### Calculated maximum atomic spin moment and density of states near the Fermi level for films that contain chromium

The table below lists maximum atomic spin moment and density of states near the Fermi level for 7 films that contain chromium, all calculated with r2SCAN+rVV10 in VASP 6.6.1. Structures come from an earlier relaxation with PBEsol.

```
crystal          crystal structure                     film  max. spin moment of an atom (μB)  DOS within 0.2 eV of the Fermi level (states/eV per atom)
Cr2AlB2(100)                  Cmmm                    4.4 Å                               2.5                                                       0.53
CrB2(11-20)                 P6/mmm                    7.4 Å                               1.7                                                       0.46
Cr5Se4O6(001)                    –   7 Å, Se at the surface                               2.8                                                       0.41
CrSb(10-10)              NiAs type                   13.7 Å                               3.4                                                       0.39
CrTe(10-10)                      –  10 Å, Te at the surface                               3.9                                                       0.33
Cr3Te2Se(10-10)                  –  10 Å, Se at the surface                               3.9                                                       0.33
Cr5S4O6(001)                     –    7 Å, S at the surface                               2.8                                                       0.28
```

There is a general tendency for a higher density of states near the Fermi level to come with a smaller maximum atomic spin moment. Compare CrSb(10-10) with Cr5S4O6(001): density of states near the Fermi level is 0.39 states/eV per atom and 0.28 states/eV per atom, maximum atomic spin moment is 3.4 μB and 2.8 μB. So CrSb(10-10) has the higher density of states near the Fermi level but the larger maximum atomic spin moment. The density of states near the Fermi level of Cr2AlB2(100) is highest in the table at 0.53 states/eV per atom, while that of Cr5S4O6(001) is lowest at 0.28 states/eV per atom.